**Calculated formation energy, mean nearest-neighbour distance, elastic constant C13 and maximum zone-centre phonon frequency without LO shift of crystals of space group P4mm**

The table lists the formation energy, mean nearest-neighbour distance, elastic constant C13 and maximum zone-centre phonon frequency without LO shift of 9 crystals of space group P4mm, calculated with PET-OMat-S in UPET 0.3.1.

| crystal | formation energy (eV/atom) | mean nearest-neighbour distance (Å) | C13 (GPa) | max. phonon at Γ, no LO shift (cm⁻¹) |
|---|---|---|---|---|
| MnFe2Ni7Pd2 | -0.092 | 2.5201 | 132.0 | 271.90 |
| NaLiAg2Se2 | -0.616 | 2.8018 | 28.6 | 197.48 |
| TiCuPtW | -0.184 | 2.6421 | 174.9 | 252.58 |
| CoNiPdPt | -0.035 | 2.6364 | 130.4 | 229.36 |
| MnFe2Pd5Pt2 | -0.115 | 2.6725 | 43.1 | 245.30 |
| AlFeCoNi | -0.306 | 2.4597 | 145.7 | 330.74 |
| Cr3CoNiPd | 0.230 | 2.4760 | 107.8 | 225.39 |
| CoCu2Ag3 | 0.159 | 2.6252 | 103.7 | 227.24 |
| MnFe6CoPt2 | -0.063 | 2.5129 | 152.1 | 285.53 |

The highest elastic constant C13 in the table belongs to TiCuPtW (174.9 GPa), the lowest to NaLiAg2Se2 (28.6 GPa). As a rule, a higher elastic constant C13 goes with a higher maximum zone-centre phonon frequency without LO shift, though not in every case.

The tendency fails for TiCuPtW and AlFeCoNi. Although TiCuPtW has the higher elastic constant C13 (174.9 GPa against 145.7 GPa), its maximum zone-centre phonon frequency without LO shift is lower (252.58 cm⁻¹ against 330.74 cm⁻¹). Likewise, Cr3CoNiPd and MnFe2Pd5Pt2 do not follow the trend. Of the two, Cr3CoNiPd has the higher elastic constant C13 (107.8 GPa against 43.1 GPa), while its maximum zone-centre phonon frequency without LO shift, 225.39 cm⁻¹, is lower than the 245.30 cm⁻¹ of MnFe2Pd5Pt2.

Some of these crystals exist only on paper. Calculations of this kind cannot tell which ones can be made.